## Volume per atom and formation energy of crystals of four elements: calculated values

I ran PBE calculations in VASP 6.6.1 for 11 crystals of four elements, and the table gives their volume per atom and formation energy. Unlike the other columns, the mean atomic mass follows from the formula alone and needs no calculation.

| crystal | volume per atom (Å³) | mean atomic mass (u) | formation energy (eV/atom) |
|---|---|---|---|
| LaBi2BrO4 (P4/mmm) | 19.1 | 87.60 | −1.9914 |
| Al4In4Sb5As3 (P3m1) | 30.7 | 87.55 | −0.1613 |
| Rb2Cd8As3P3 (P2/m) | 27.1 | 86.74 | −0.2187 |
| ZnAg2PbS4 (I-42m) | 24.4 | 77.07 | −0.2577 |
| Cu2HgSnS4 (I-4) | 22.0 | 71.83 | −0.2897 |
| Nb2AlCoS2 (Pm) | 15.3 | 55.97 | −0.6444 |
| LaIn2BO6 (R32) | 13.2 | 47.54 | −1.9357 |
| ScIn2BN4 (Pm) | 13.0 | 42.68 | −0.2879 |
| LaScNb2O8 (C2) | 12.7 | 41.47 | −3.0918 |
| TaNb3As4O20 (Pm) | 16.3 | 38.55 | −1.9746 |
| MgHfAl2O6 (Pmma) | 9.7 | 35.28 | −3.0024 |

The mean atomic mass and the volume per atom tend to move together in this set: crystals with a higher mean atomic mass usually have a larger volume per atom. An exception to this is LaBi2BrO4. Its mean atomic mass (87.60 u) is higher than that of Rb2Cd8As3P3 (86.74 u), yet its volume per atom (19.1 Å³) is smaller than the 27.1 Å³ of Rb2Cd8As3P3. The same kind of exception appears when I compare LaIn2BO6 with TaNb3As4O20. The mean atomic mass of LaIn2BO6 is 47.54 u and that of TaNb3As4O20 is 38.55 u, so LaIn2BO6 has the higher mean atomic mass. Even so, the volume per atom of LaIn2BO6 (13.2 Å³) is smaller than that of TaNb3As4O20 (16.3 Å³). In this set, Al4In4Sb5As3 has the largest volume per atom and MgHfAl2O6 the smallest volume per atom, with values of 30.7 Å³ and 9.7 Å³. The mean volume per atom is 24.7 Å³ for the 3 crystals that contain arsenic and 16.2 Å³ for all other crystals in the table.